Point defects in crystals that contain sulfur compared by gap between filled and empty levels and defect formation energy

These 7 point defects in crystals that contain sulfur are listed with their gap between filled and empty levels and defect formation energy, which we calculated with LDA in SIESTA.

```
crystal  crystal structure                                                                      defect  gap between filled and empty levels (eV)  defect formation energy (eV)
HfS2             CdI2 type   Li interstitial, −1% biaxial strain in the (0001) plane, cell of 28 atoms                                     0.000                        -1.841
WS2               P6_3/mmc                                            H interstitial, cell of 25 atoms                                     0.000                         1.315
CrCuS2                 R3m  S-on-Cu antisite, +3% biaxial strain in the (0001) plane, cell of 28 atoms                                     0.153                         0.629
TiS2             CdI2 type    N interstitial, +1% biaxial strain in the (0001) plane, cell of 28 atoms                                     0.000                         0.674
Mo2SeS3             Pmn2_1                                   S vacancy (site 3 of 3), cell of 23 atoms                                     0.085                         3.818
Cd2SeS              Pmn2_1                                          Se-on-S antisite, cell of 32 atoms                                     0.866                         0.349
Hg2SeS                P3m1     Se vacancy, −0.75% biaxial strain in the (0001) plane, cell of 35 atoms                                     0.000                         3.103
```

The defect formation energy spans from the Li interstitial in HfS2, at -1.841 eV, to the S vacancy in Mo2SeS3, at 3.818 eV. In this table, gap between filled and empty levels and defect formation energy show no clear relation. Averaged over the 3 crystals that contain selenium, the defect formation energy is 2.423 eV, against 0.194 eV for the rest.

Each defect is neutral, and the energies count atoms as exchanged with the pure elements.